**Crystals of space group P6_3/mmc: band gaps**

Calculated band gaps are given for 6 crystals of space group P6_3/mmc. The calculations used HSE06 and were run in Quantum ESPRESSO 7.5. The crystal structures had been relaxed with rev-vdW-DF2 before these calculations. The mean atomic mass is not a calculated quantity. It follows directly from the chemical formula.

```
crystal,band gap (eV),mean atomic mass (u)
AlN,2.9,20
AlP,1.2,29
HfS2,0.7,81
BN,4.8,12
MoS2,1.4,53
SiC,1.4,20
```

BN has the largest band gap in this set (4.8 eV). The smallest value is that of HfS2 (0.7 eV). There is a tendency for the mean atomic mass to be lower in crystals whose band gap is larger, with some exceptions. MoS2 and AlP do not follow this tendency. MoS2 has the larger band gap (1.4 eV against 1.2 eV), but its mean atomic mass (53 u) is higher than that of AlP (29 u).